### Calculated band gaps of crystals that contain oxygen

For 18 crystals that contain oxygen, we calculated the band gaps with LDA in VASP 6.6.1, and the results are collected in the table below. Each structure had been relaxed with PBE before the present calculations. The column of mean atomic masses follows from the composition alone and required no calculation.

\begin{tabular}{lrr}
\hline
crystal & band gap (eV) & mean atomic mass (u) \\
\hline
BaCaZr2O6 (P4/mmm) & 3.094 & 45.59 \\
TaAsO4 (Pnna) & 2.689 & 53.31 \\
Si3GeO8 (Immm) & 3.464 & 23.74 \\
Fe2SiO4 (spinel) & 0.000 & 29.11 \\
Ba3Ti2SnO9 (Cmmm) & 2.135 & 51.36 \\
GeO2 (I4/mmm) & 2.542 & 34.88 \\
ScGaO3 (R32) & 3.591 & 32.54 \\
SnSO5 (Pnma) & 0.164 & 32.97 \\
SnO2 (C2/m) & 0.734 & 50.24 \\
Li2Mn3NiO8 (R-3m) & 0.000 & 26.10 \\
LiTaO3 (R-3) & 4.357 & 47.18 \\
Y2O3 (Ia-3) & 3.947 & 45.16 \\
ZnCd3O4 (C2/m) & 0.000 & 58.33 \\
Ba2HfTiO6 (P4/mmm) & 1.673 & 59.70 \\
GeSnO4 (Cmmm) & 0.653 & 42.56 \\
TaBiO4 (Cmmm) & 1.710 & 75.65 \\
HfSiO4 (F-43m) & 4.655 & 45.10 \\
Al3Ga4InO12 (R3) & 2.974 & 33.33 \\
\hline
\end{tabular}

The mean atomic mass and the band gap do not appear to be related in any systematic way here. Separating the 4 crystals that contain tin from the rest gives mean band gaps of 0.921 eV and 2.478 eV, respectively. ScGaO3 and SnSO5 have nearly the same mean atomic mass (32.54 u and 32.97 u) but clearly different band gaps (3.591 eV and 0.164 eV).